Table of minimum direct gaps for crystals that contain antimony

This table contains minimum direct gaps of 20 crystals that contain antimony, computed at the HSE06 level with VASP. Structural relaxation had been carried out separately, with r2SCAN, prior to these calculations. Values of mean atomic mass are taken from the formula and were not calculated.

```
crystal      structure  mean atomic mass (u)  minimum direct gap (eV)
Ga5Sb2As3         Imm2                 81.69                    0.705
LiZnSb          P6_3mc                 64.69                    1.065
Al4SbP3           Amm2                 40.33                    1.142
Al8Sb3As3P2       P3m1                 54.24                    0.887
Ga6SbAs3P2        P3m1                 68.90                    0.354
AuSbS2             R3m                 95.71                    1.100
Ga4BSb2As3         R3m                 75.80                    0.424
Cs2AuSbCl6       Fm-3m                 79.72                    2.315
B7Sb3P4            R3m                 40.35                    1.777
K2BiSbO4            C2                 59.12                    2.687
Al3InSb4          Amm2                 85.35                    1.458
Ga3Sb2P           Imm2                 80.61                    0.925
Ga7Sb2As4P         R3m                 75.87                    0.437
Al2GaSb3          P3m1                 81.49                    1.247
AlInSbAs          P3m1                 84.62                    0.646
Al3GaIn2Sb6       P3m1                 92.57                    0.598
Os2Sb2O7         Fd-3m                 66.91                    0.459
Cu2AgSbS4        I-42m                 60.62                    0.740
Al7Sb2As5          R3m                 57.64                    1.352
Zn2SiSnSb4         I-4                 95.57                    0.869
```

The largest minimum direct gap in the table is found for K2BiSbO4 (2.687 eV), the smallest for Ga6SbAs3P2 (0.354 eV). Within this set, the mean atomic mass and the minimum direct gap vary without a clear connection. A similar mean atomic mass, 79.72 u for Cs2AuSbCl6 and 80.61 u for Ga3Sb2P, is accompanied by a clearly different minimum direct gap: 2.315 eV and 0.925 eV respectively.